Band gap and surface energy of films that contain gallium

The table below lists the band gap and surface energy of 15 films that contain gallium, calculated with PBEsol in VASP 6.6.1.

| crystal | crystal structure | film | band gap (eV) | surface energy (J/m²) |
|---|---|---|---|---|
| AlGa2Sb2As(100) | I-4m2 | 5.3 Å | 0.0 | 0.3 |
| ZrGaCo2(110) | Heusler | 6.3 Å | 0.0 | 2.0 |
| Ti2GaSeS2(100) | C2 | 3.5 Å | 0.0 | 0.8 |
| Zr3Ga2(100) | P4/mbm | 7.3 Å | 0.0 | 2.2 |
| GaBi(001) | P4/nmm | 4.7 Å | 0.0 | 0.3 |
| GaN(001) | rock salt | 12.7 Å | 0.2 | 1.1 |
| Mg4GaBi(11-20) | R-3m | 4.7 Å | 0.2 | 0.6 |
| Sc2AlGaN4(110) | P4/mmm | 8.7 Å | 0.5 | 1.1 |
| GaInN2(11-20) | R3m | 8.4 Å | 0.6 | 1.4 |
| GaAs(110) | zinc blende | 10.1 Å | 0.7 | 0.7 |
| Ga2AsP(110) | I-42d | 13.7 Å | 0.7 | 0.8 |
| Ga5Sb4As(100) | I-4 | 9.5 Å | 0.8 | 0.7 |
| Al3GaSb4(11-20) | R3m | 4.4 Å | 1.3 | 0.5 |
| GaInP2(110) | I-42d | 4.0 Å | 1.7 | 0.6 |
| GaAlN2(010) | Pmc2_1 | 16.3 Å | 2.4 | 1.8 |

Within this table there is no discernible connection between the surface energy and the band gap.